The table below holds calculated values of mean nearest-neighbour distance, band gap and formation energy for 7 crystals that contain bismuth. All of them come from r2SCAN+D3(BJ) runs in VASP.

| crystal | mean nearest-neighbour distance (Å) | band gap (eV) | formation energy (eV/atom) |
|---|---|---|---|
| Bi2Se2ICl (Pmn2_1) | 2.836 | 1.79 | −0.69 |
| InBiTeS2 (Pm) | 2.710 | 0.85 | −0.48 |
| Bi3SbTe4S2 (Cm) | 2.935 | 0.56 | −0.28 |
| BiSb3Te2Se4 (Pm) | 2.818 | 0.59 | −0.24 |
| Bi3SbTe6 (R3m) | 3.080 | 0.56 | −0.23 |
| Bi8Se3S (P3m1) | 2.985 | 0.00 | −0.18 |
| BiP5 (Cm) | 2.289 | 0.32 | 0.11 |

Crystals with a higher formation energy mostly have a smaller band gap. BiSb3Te2Se4 and Bi3SbTe4S2 go against this tendency: BiSb3Te2Se4 has the higher formation energy (−0.24 eV/atom against −0.28 eV/atom), yet its band gap is larger (0.59 eV against 0.56 eV). The formation energy peaks at 0.11 eV/atom for BiP5 and bottoms out at −0.69 eV/atom for Bi2Se2ICl.

Calculations of this kind do not show whether all of these crystals can be made, and some of them exist only on paper.